Table of crystals that contain tellurium with density and Young's modulus

The following table holds calculated density and Young's modulus for 7 crystals that contain tellurium. GPAW was used with PBE for all of them.

```
crystal      structure  density (g/cm³)  Young's modulus (GPa)
HfWTe8            P422            7.547                  51.92
YTe          rock salt            6.161                  59.86
GeSnTeSe           R3m            5.866                  53.23
BeTe          wurtzite            4.996                  97.43
MgCd2Te3         I-4m2            4.946                  35.53
SiTeS       I2_12_12_1            3.532                  32.63
RbKTe     half-Heusler            2.800                  15.12
```

HfWTe8 has the highest density, with 7.547 g/cm³. RbKTe has the lowest, with 2.800 g/cm³. As a rule, a higher Young's modulus goes with a higher density in this table. The tendency does not hold for BeTe and HfWTe8. The Young's modulus of BeTe is 97.43 GPa, that of HfWTe8 is 51.92 GPa. The density of BeTe is 4.996 g/cm³, that of HfWTe8 is 7.547 g/cm³, so it is lower for BeTe.